The minimum optical phonon frequency and Young's modulus of crystals that contain nitrogen

For 15 crystals that contain nitrogen we list here the minimum optical phonon frequency and Young's modulus, which were obtained from calculations with MACE-MPA-0, carried out in MACE 0.3.16.

```
crystal       structure  min. optical phonon at Γ (cm⁻¹)  Young's modulus (GPa)
TiMoN2             Pmm2                           195.25                    392
HfTi2CN2           Immm                           156.48                    442
Zr7C3N4            C2/m                           125.86                    426
HfTiCrN3           Imm2                           121.84                    253
Nb2V4N3            C2/m                           115.35                    233
Zr2VCN2            Imm2                            94.11                    316
Sc4Al3N7            R3m                            92.88                    349
HfTiMo2N2            Pm                            85.67                    228
Al3Ga3In2N8          Pm                            83.94                    220
Ga3SbPN              Cm                            68.28                     76
AlIn2As2N          P3m1                            50.45                     72
LaTiSe2N     I2_12_12_1                            44.76                     65
V2InN          P6_3/mmc                            40.66                    134
Hf2SeN2            Immm                            32.35                    133
Ca6AuSiN2         Fm-3m                            16.95                     86
```

A tendency can be seen between the two properties, in that a higher minimum optical phonon frequency usually comes with a higher Young's modulus. The tendency does not hold everywhere. Compared with V2InN, Ga3SbPN has the higher minimum optical phonon frequency (68.28 cm⁻¹ against 40.66 cm⁻¹) but a Young's modulus that is lower, 76 GPa against 134 GPa. A mean Young's modulus of 395 GPa is found for the 3 crystals that contain carbon, and of 187 GPa for the rest.